Here you will find 14 films with (100) faces, each with its ionisation energy, minimum direct gap and electron affinity as calculated in GPAW 26.7.0 at the HSE06@PBE level. Before these calculations, all structures had been relaxed with PBE.

| crystal | crystal structure | film | ionisation energy (eV) | minimum direct gap (eV) | electron affinity (eV) |
|---|---|---|---|---|---|
| YZnAsO(100) | P4/nmm | 7.9 Å | 4.1 | 1.60 | 2.5 |
| RbAlO2(100) | Pna2_1 | 8.5 Å | 4.4 | 3.74 | 0.7 |
| Si3Ge(100) | P2/m | 12.8 Å, H-capped | 5.0 | 1.63 | 3.5 |
| ZnSb(100) | Pbca | 9.4 Å | 5.1 | 1.41 | 3.8 |
| Al2GaAs2P(100) | I-4m2 | 8.0 Å | 5.7 | 2.30 | 3.9 |
| Al5As2P3(100) | Imm2 | 5.9 Å | 5.9 | 1.19 | 4.9 |
| Al2InP3(100) | Cmc2_1 | 17.9 Å | 6.1 | 2.79 | 3.7 |
| Mg3ZnO4(100) | I4/mmm | 10.7 Å | 6.2 | 4.52 | 2.2 |
| Cd2SnF6(100) | I4/mmm | 7.9 Å | 6.5 | 3.27 | 4.0 |
| Ga2InN3(100) | Cmc2_1 | 15.0 Å | 6.8 | 2.09 | 4.7 |
| MgH2(100) | rutile | 9.0 Å | 6.9 | 4.88 | 2.3 |
| HfGeO4(100) | Cmmm | 13.2 Å | 9.2 | 2.70 | 6.4 |
| SnCO4(100) | I-4 | 4.8 Å | 9.2 | 3.86 | 5.5 |
| GeSnO4(100) | Cmmm | 13.1 Å | 9.3 | 2.13 | 7.2 |

Crystals with a larger electron affinity mostly have a higher ionisation energy as well. Al2GaAs2P(100) and MgH2(100) go against this: Al2GaAs2P(100) has an electron affinity of 3.9 eV and MgH2(100) one of 2.3 eV, but the ionisation energy is 5.7 eV for Al2GaAs2P(100) and 6.9 eV for MgH2(100), so that of Al2GaAs2P(100) is lower. ZnSb(100) and Mg3ZnO4(100) are a further exception. ZnSb(100) has the larger electron affinity (3.8 eV against 2.2 eV), yet its ionisation energy is lower (5.1 eV against 6.2 eV).